**Crystals of space group Immm that contain carbon and their lattice parameter b and mean nearest-neighbour distance**

We calculated the lattice parameter b and mean nearest-neighbour distance of 10 crystals of space group Immm that contain carbon with PET-OMat-S, using UPET 0.3.1, and collected the results in the table.

| crystal | b (Å) | mean nearest-neighbour distance (Å) |
|---|---|---|
| Ti2VCN2 | 4.1898 | 2.10 |
| HfV2C3 | 4.3700 | 2.12 |
| HfTa2V2C5 | 4.4184 | 2.15 |
| Ta3NiC4 | 4.4543 | 1.88 |
| HfTi2C3 | 4.4632 | 2.19 |
| TaNb2C3 | 4.4938 | 2.23 |
| HfTa2C3 | 4.5276 | 2.25 |
| HfNb2C3 | 4.5480 | 2.27 |
| Hf2TiC3 | 4.5622 | 2.25 |
| Hf2NbC3 | 4.5919 | 2.29 |

Hf2NbC3 has the largest mean nearest-neighbour distance, 2.29 Å, and Ta3NiC4 the smallest, 1.88 Å. In most cases a crystal with a larger mean nearest-neighbour distance than another also has a larger lattice parameter b. One pair that goes against it is HfV2C3 (mean nearest-neighbour distance 2.12 Å, lattice parameter b 4.3700 Å) and Ta3NiC4 (mean nearest-neighbour distance 1.88 Å, lattice parameter b 4.4543 Å). HfV2C3 has the larger mean nearest-neighbour distance, yet its lattice parameter b is smaller. Compare HfV2C3 2.12 Å, HfNb2C3 2.27 Å, HfTa2C3 2.25 Å: one element moves down its group, yet the mean nearest-neighbour distance changes direction along the way.